For 7 elemental crystals, the basal-plane product of resistivity and mean free path and c-axis Drude plasma energy were calculated with LDA (VWN) using FLEUR. The values are given below. Geometries were taken from a previous relaxation with PBEsol.

| crystal | basal-plane product of resistivity and mean free path (×10⁻¹⁶ Ω m²) | c-axis Drude plasma energy (eV) |
|---|---|---|
| Cd | 12.3 | 8.6 |
| Os | 6.3 | 9.5 |
| Hf | 15.1 | 4.4 |
| Ag | 8.0 | 9.1 |
| Ru | 5.1 | 9.6 |
| Zn | 10.4 | 10.5 |
| Ti | 12.2 | 4.0 |

The lowest c-axis Drude plasma energy is obtained for Ti (4.0 eV) and the highest c-axis Drude plasma energy for Zn (10.5 eV). A higher c-axis Drude plasma energy mostly goes together with a smaller basal-plane product of resistivity and mean free path in this table. Exceptions exist, such as Zn compared with Os. The c-axis Drude plasma energy of Zn (10.5 eV) is higher than that of Os (9.5 eV), but its basal-plane product of resistivity and mean free path (10.4 ×10⁻¹⁶ Ω m²) is larger than 6.3 ×10⁻¹⁶ Ω m².